**Crystals that contain iron: formation energy and net spin moment per atom**

This file holds formation energy and net spin moment per atom for 11 crystals that contain iron. The values come from PBEsol calculations run in SIESTA. The mean atomic mass is not a calculated result. It follows from the formula.

| crystal | structure | formation energy (eV/atom) | net moment per atom (μB) | mean atomic mass (u) |
|---|---|---|---|---|
| GaFe2 | P6/mmm | 0.021 | 0.000 | 60.47 |
| MnFe2 | Fmmm | 0.057 | 1.653 | 55.54 |
| Ba3FeN3 | P6_3/m | −0.935 | 0.000 | 72.84 |
| Fe5Co2 | Fmmm | 0.000 | 2.258 | 56.73 |
| MnFe3 | P4/mmm | 0.045 | 1.806 | 55.62 |
| MnFeNi2 | Pmmm | 0.005 | 1.234 | 57.04 |
| Fe5Co4Pd | P4/mmm | −0.027 | 2.106 | 62.14 |
| Fe2CoNi9 | Cmmm | −0.049 | 1.109 | 58.24 |
| Ba2TaFeO6 | P4/mmm | −2.820 | 0.413 | 60.74 |
| Mn2FeCo5 | C2/m | 0.093 | 2.033 | 57.55 |
| MnFeCo | Cmme | 0.092 | 1.734 | 56.57 |

In most cases, the mean atomic mass is lower where the formation energy is higher. This is a tendency, not a rule. Compare Mn2FeCo5 and MnFe3. Mn2FeCo5 has the higher formation energy, 0.093 eV/atom against 0.045 eV/atom. But its mean atomic mass is higher, 57.55 u against 55.62 u. The highest formation energy belongs to Mn2FeCo5 (0.093 eV/atom). The lowest formation energy belongs to Ba2TaFeO6 (−2.820 eV/atom).